The table below lists the effective electron mass and band gap of 15 crystals of three elements, all calculated with PBEsol+D3 in GPAW 26.7.0. The crystal structures had been relaxed with PBE before these calculations.

| crystal | electron mass (mₑ) | band gap (eV) |
|---|---|---|
| GaAlAs2 (P-4m2) | 0.06 | 0.814 |
| ZnSnO3 (C2/m) | 0.15 | 0.559 |
| Ga2CdSe4 (I-4) | 0.13 | 1.253 |
| K8SeS3 (Pm-3m) | 0.34 | 2.152 |
| CaZn3S4 (Amm2) | 0.19 | 1.851 |
| NaSbO2 (C2/c) | 0.47 | 1.408 |
| SiP2O7 (P6_3/m) | 0.54 | 5.829 |
| LiBeBi (P6_3/mmc) | 0.28 | 1.082 |
| Si2As2O (Cmc2_1) | 0.43 | 1.252 |
| Ga3PO7 (R3m) | 0.32 | 3.007 |
| Al4SbAs3 (Cm) | 0.10 | 0.910 |
| AlIn2P3 (I-4m2) | 0.09 | 1.060 |
| LiBeAs (P6_3/mmc) | 0.32 | 1.682 |
| Zn4TeSe3 (P-43m) | 0.08 | 0.875 |
| Al2TeO6 (Cmmm) | 0.26 | 0.434 |

On the whole, the band gap rises with the effective electron mass. One exception is given by Al2TeO6 and AlIn2P3: the effective electron mass is larger for Al2TeO6 (0.26 mₑ) than for AlIn2P3 (0.09 mₑ), while the band gap is smaller for Al2TeO6 (0.434 eV) than for AlIn2P3 (1.060 eV). Splitting the table, we find a mean band gap of 3.299 eV for the 3 crystals that contain phosphorus and of 1.189 eV for all others.